# Table of volume per atom and density for crystals that contain tin

For 9 crystals that contain tin I calculated the volume per atom and density with PBE in CP2K 2026.2. The results are in the table that follows. The mean atomic mass in the table is not a calculated result. It follows directly from the chemical formula.

| crystal | structure | mean atomic mass (u) | volume per atom (Å³) | density (g/cm³) |
|---|---|---|---|---|
| LiSnO3 | P4mm | 34.73 | 13.96 | 4.132 |
| Cd2SnF6 | I4/mmm | 50.84 | 14.90 | 5.664 |
| Mg2Cu4SiSn | P-6m2 | 56.20 | 15.87 | 5.881 |
| Si8GeSn6C | Amm2 | 63.85 | 24.38 | 4.348 |
| Si3Ge5Sn2 | I-4m2 | 68.48 | 25.07 | 4.536 |
| Si3Ge2Sn3PbC3 | Cm | 69.07 | 20.57 | 5.576 |
| GeSn | Pmma | 95.67 | 30.41 | 5.224 |
| Sn2TeS | Pm | 99.27 | 31.20 | 5.283 |
| Hf6Sn2B | P-62m | 146.57 | 20.28 | 12.001 |

The volume per atom ranges from 13.96 Å³ for LiSnO3 to 31.20 Å³ for Sn2TeS. I see a tendency for the volume per atom to follow the mean atomic mass: where the mean atomic mass is higher, the volume per atom is mostly larger too. Not every crystal fits. Compared with Si3Ge5Sn2, Hf6Sn2B has a higher mean atomic mass (146.57 u versus 68.48 u) but a smaller volume per atom (20.28 Å³ versus 25.07 Å³). Averaged over the 4 crystals that contain germanium, the volume per atom is 25.11 Å³, against 19.24 Å³ for the rest. Volumes from PBE are usually a little larger than measured, so the densities here are likely slightly low.